### Mean nearest-neighbour distance and basal-plane Drude plasma energy across crystals of four elements

The following table gathers the mean nearest-neighbour distance and basal-plane Drude plasma energy of 9 crystals of four elements. All values come from calculations with PBEsol, carried out in VASP.

```
crystal    structure  mean nearest-neighbour distance (Å)  basal-plane Drude plasma energy (eV)
HfTa2CN2        P3m1                               2.2029                                 8.323
Ti2VCN2       I4/mmm                               2.0702                                 6.734
HfTiCO           R3m                               2.1765                                 6.317
ZrTiCN           R3m                               2.1960                                 5.973
LaNi2B2C      I4/mmm                               1.8868                                 5.061
Ga2SbAsN2       P3m1                               2.1393                                 3.645
Nb2MoCN2       P-6m2                               2.1852                                 3.513
Ta2NbSiC2       I4mm                               2.2477                                 3.311
TiTa2VC2        P3m1                               2.1161                                 3.074
```

In this table, the basal-plane Drude plasma energy and the mean nearest-neighbour distance show no clear relation to each other.